### Calculated maximum atomic spin moment and density of states near the Fermi level of films with (110) faces

The table lists the maximum atomic spin moment and density of states near the Fermi level of 7 films with (110) faces. All values were calculated with vdW-DF-C09 in SIESTA 5.4.2. All geometries had been optimized with PBEsol before this work.

| crystal | crystal structure | film | max. spin moment of an atom (μB) | DOS within 0.2 eV of the Fermi level (states/eV per atom) |
|---|---|---|---|---|
| Mn2NiPd(110) | P4/mmm | 8.1 Å | 3.9 | 0.552 |
| Al5Fe2Ni7(110) | – | 14 Å, Fe at the surface | 3.0 | 0.646 |
| ZrV2Pt2Si(110) | – | 8 Å, Zr at the surface | 1.8 | 0.705 |
| VPtSi(110) | – | 8 Å, Si at the surface | 1.7 | 0.874 |
| NbV2Pt2Si(110) | – | 8 Å, Nb at the surface | 1.7 | 1.104 |
| NiPt(110) | P4/mmm | 5.7 Å | 0.8 | 1.762 |
| Al2CoAg(110) | P4/mmm | 6.1 Å | 0.0 | 0.785 |

The density of states near the Fermi level is highest for NiPt(110), at 1.762 states/eV per atom, and lowest for Mn2NiPd(110), at 0.552 states/eV per atom. The maximum atomic spin moment largely runs against the density of states near the Fermi level. Crystals with a higher density of states near the Fermi level mostly show a smaller maximum atomic spin moment. NbV2Pt2Si(110) and Al2CoAg(110) go against this trend. The density of states near the Fermi level of NbV2Pt2Si(110) is higher (1.104 states/eV per atom against 0.785 states/eV per atom). Yet its maximum atomic spin moment is larger: 1.7 μB against 0.0 μB. The 4 crystals that contain platinum have a mean density of states near the Fermi level of 1.111 states/eV per atom. The others have a mean of 0.661 states/eV per atom.